Summary of elastic constant C12 and maximum zone-centre phonon frequency without LO shift for crystals that contain aluminium

This table holds calculated elastic constant C12 and maximum zone-centre phonon frequency without LO shift for 10 crystals that contain aluminium, obtained with PET-OMat-S in UPET 0.3.1. The mean atomic mass was derived from the formula rather than computed.

```
crystal     structure  C12 (GPa)  max. phonon at Γ, no LO shift (cm⁻¹)  mean atomic mass (u)
HfAlCu2          P4mm     115.74                                   278                    83
HfZn2Al        P4/mmm      80.21                                   294                    84
Al2Ni7Sn2       P-6m2     142.44                                   312                    64
AlRh2Ir        P4/mmm     122.41                                   319                   106
Al3CoAu          P3m1      83.04                                   352                    67
GaAlAs2         P-4m2      22.07                                   359                    62
AlFe3Si         Pm-3m     -15.85                                   623                    45
La3MnAl2O9     P4/mmm     116.78                                   692                    45
ScAl2Ga3N6       P31m     121.32                                   711                    33
Al4SiC2           R3m     104.37                                   806                    23
```

At the top of the range in maximum zone-centre phonon frequency without LO shift stood Al4SiC2 with 806 cm⁻¹, and at the bottom HfAlCu2 with 278 cm⁻¹. As a tendency, crystals with a higher maximum zone-centre phonon frequency without LO shift showed a lower mean atomic mass. This did not hold for AlRh2Ir and HfAlCu2. AlRh2Ir had a higher maximum zone-centre phonon frequency without LO shift (319 cm⁻¹, against 278 cm⁻¹ for HfAlCu2), and yet its mean atomic mass was higher: 106 u against 83 u.